# Formation energy, volume per atom and density across crystals that contain selenium

Below are 7 crystals that contain selenium. The formation energy, volume per atom and density shown for them are PET-OMAD-S results from UPET 0.3.1. One column is different. The mean atomic mass comes from the formula, not from the calculations.

\begin{tabular}{lrrrrr}
\hline
crystal & structure & formation energy (eV/atom) & volume per atom (Å³) & mean atomic mass (u) & density (g/cm³) \\
\hline
Li2Ga2SeS3 & Cm & -0.8647 & 20.35 & 41 & 3.3 \\
Zn5SeS4 & Cm & -0.7938 & 19.81 & 53 & 4.5 \\
Mg2Zn3CdSe3S3 & P31m & -0.8584 & 22.76 & 58 & 4.2 \\
MgCdSeS & Cm & -0.9518 & 25.33 & 62 & 4.1 \\
AgAsSeS & R3m & -0.0919 & 19.36 & 73 & 6.3 \\
Zn2InAuSe4 & I-42m & -0.4455 & 24.63 & 95 & 6.4 \\
PtSe2 & Pa-3 & -0.2351 & 19.27 & 118 & 10.1 \\
\hline
\end{tabular}

In the table, PtSe2 has the highest density. That value is 10.1 g/cm³. At the other end sits Li2Ga2SeS3, with 3.3 g/cm³. Now compare the mean atomic mass with the density. Crystals whose mean atomic mass is higher mostly have a higher density too. This is a tendency, not a strict rule. MgCdSeS and Zn5SeS4 break the pattern. The mean atomic mass of MgCdSeS is higher: 62 u against 53 u. But its density is lower: 4.1 g/cm³ against 4.5 g/cm³. Density is mean atomic mass over volume per atom. MgCdSeS has the heavier atoms. But its volume per atom is 25.33 Å³, against 19.81 Å³ for Zn5SeS4. That difference is big enough to make MgCdSeS less dense than Zn5SeS4.